We use FLEUR with WC to calculate the band gaps of 14 crystals that contain gallium. The table shows the results. For the geometry, we rely on a prior relaxation with PBEsol. We obtain the mean atomic mass from the formula, not from the calculations.

```
crystal,structure,mean atomic mass (u),band gap (eV)
AlGaSbAs,C2/m,73,0.0
GaNi3,Fm-3m,61,0.0
Y2ScGaN4,C2/m,44,0.6
AlGa2AsP2,I-4m2,51,1.3
GaAlN2,P-6m2,31,1.8
AlGa2N3,P6_3mc,35,2.5
GaN,zinc blende,42,1.7
ScGa2N3,P3m1,38,2.0
MnGaFe2,Heusler,59,0.0
GaAl3N4,Pm-3m,26,1.8
Sc3GaN4,R-3m,33,0.4
GaInSb2,R3m,107,0.0
MgZnGa4O8,F-43m,35,2.8
YScGaN3,P3m1,41,0.7
```

Crystals with a larger band gap tend to have a lower mean atomic mass. Compared with Sc3GaN4, GaN goes against the trend. It has a larger band gap, 1.7 eV instead of 0.4 eV, and still its mean atomic mass of 42 u is higher than the 33 u of Sc3GaN4. MgZnGa4O8 and GaAl3N4 also break the trend. The band gap of MgZnGa4O8 is larger (2.8 eV versus 1.8 eV), yet MgZnGa4O8 has a higher mean atomic mass, 35 u against 26 u.

Some of these crystals exist only on paper, and calculations like these do not reveal whether all of them can be made.